# Calculated mean nearest-neighbour distance and work function for films that contain lanthanum

This table gives calculated values of the mean nearest-neighbour distance and work function for 11 films that contain lanthanum, obtained with PBEsol in VASP 6.6.1.

| crystal | crystal structure | film | mean nearest-neighbour distance (Å) | work function (eV) |
|---|---|---|---|---|
| LaYC(11-20) | – | 7 Å, La at the surface | 2.34 | 2.40 |
| LaNi2Si2(100) | I4/mmm | 6.1 Å | 2.41 | 3.82 |
| LaCu2Ge2(100) | I4/mmm | 6.3 Å | 2.55 | 4.00 |
| LaCu2(10-11) | P6/mmm | 10.5 Å | 2.60 | 2.65 |
| LaAl2Ge2(11-20) | – | 8 Å, La at the surface | 2.63 | 3.68 |
| Sr3La2Si10(11-20) | – | 10 Å, La at the surface | 2.64 | 3.87 |
| La2Ni2I(11-20) | P-6m2 | 6.1 Å | 2.75 | 3.18 |
| La2InAu3(110) | – | 8 Å, In at the surface | 2.85 | 3.44 |
| LaYSi(100) | I4/mmm | 4.4 Å | 2.90 | 2.74 |
| La3Ga4Hg2(11-20) | – | 8 Å, Ga at the surface | 3.00 | 3.83 |
| LaInCd2(111) | – | 8 Å, Cd at the surface | 3.16 | 3.22 |

The mean nearest-neighbour distance ranges from 2.34 Å for LaYC(11-20) to 3.16 Å for LaInCd2(111). Here the work function and the mean nearest-neighbour distance do not vary together in any recognizable way. With work functions of 3.82 eV and 3.83 eV, LaNi2Si2(100) and La3Ga4Hg2(11-20) are almost equal in work function. Their mean nearest-neighbour distances, 2.41 Å and 3.00 Å, are not.